**Table of density, elastic constant C12 and mean nearest-neighbour distance for crystals that contain antimony**

For 11 crystals that contain antimony, the density, elastic constant C12 and mean nearest-neighbour distance were calculated with MACE-MPA-0, using MACE 0.3.16, and are given below.

```
crystal       structure  density (g/cm³)  C12 (GPa)  mean nearest-neighbour distance (Å)
InFe2Co4Sb         R-3m            9.143      136.4                                2.549
MnCo2Sb         Heusler            9.088      148.8                                2.595
Lu3Sb2S           P-3m1            8.810       36.3                                2.899
InNi2AgSb          P3m1            8.740       80.5                                2.619
Y2Ni3SbCl           R3m            6.455       77.8                                2.559
Li2BiSbO6          P4/m            5.875      125.8                                2.092
Ga3B2SbAs3N3       P31m            5.571       54.8                                1.931
AlIn3Sb3N          P3m1            5.329       53.2                                2.554
Sc4Sb2O          I4/mmm            5.207       62.9                                2.477
SrCaSb           I4/mmm            3.970       20.1                                3.382
AlGa2SbP4         P-4m2            3.769       36.8                                2.421
```

In most cases, a higher density went with a higher elastic constant C12. Lu3Sb2S and Sc4Sb2O went against this. With a density of 8.810 g/cm³, Lu3Sb2S exceeded Sc4Sb2O, at 5.207 g/cm³, yet the elastic constant C12 of Lu3Sb2S was 36.3 GPa and thus lower than the 62.9 GPa of Sc4Sb2O. The elastic constant C12 ranged from 20.1 GPa for SrCaSb to 148.8 GPa for MnCo2Sb. Calculations of this kind did not show whether all of these crystals can be made, and some of them exist only on paper.